The effective hole mass, effective electron mass and band gap of crystals that contain mercury

The effective hole mass, effective electron mass and band gap of 13 crystals that contain mercury are given in the table below. None of these values is measured: each was calculated with PBE in VASP.

| crystal | structure | hole mass (mₑ) | electron mass (mₑ) | band gap (eV) |
|---|---|---|---|---|
| KScHg2F8 | Cm | 3.14 | 0.84 | 1.986 |
| Li6HgO4 | P4_2/nmc | 2.11 | 0.54 | 1.869 |
| HgWTeO6 | P-42_1m | 1.71 | 0.87 | 2.295 |
| Hg4PbS5 | Imm2 | 1.70 | 0.56 | 0.696 |
| Be3HgO4 | Amm2 | 1.08 | 0.40 | 1.222 |
| K6HgTe4 | P6_3mc | 0.77 | 0.28 | 1.320 |
| CaMg2HgS4 | R3m | 0.64 | 0.41 | 1.255 |
| ZnHgPb6S8 | P2/m | 0.63 | 0.24 | 1.044 |
| CdHg5Te6 | C2 | 0.59 | 0.36 | 0.576 |
| Mg3Hg3SeS5 | Cm | 0.27 | 0.10 | 0.663 |
| Zn3CdHg2S6 | Cm | 0.24 | 0.09 | 0.647 |
| Mg2Hg2Te3Se | Pmm2 | 0.14 | 0.06 | 0.432 |
| Zn4HgTe5 | Imm2 | 0.13 | 0.05 | 0.529 |

HgWTeO6 comes out with the largest effective electron mass in the table, 0.87 mₑ, whilst Zn4HgTe5 has the smallest effective electron mass, 0.05 mₑ. On the whole, crystals with a larger effective electron mass also have a larger effective hole mass, although the pattern is not perfect. HgWTeO6 and KScHg2F8 are a case where the tendency fails, since HgWTeO6 has the larger effective electron mass (0.87 mₑ compared with 0.84 mₑ) but an effective hole mass that is smaller (1.71 mₑ compared with 3.14 mₑ).

It should be remembered that these calculations cannot tell us whether every one of these crystals can be made. Some are known only on paper.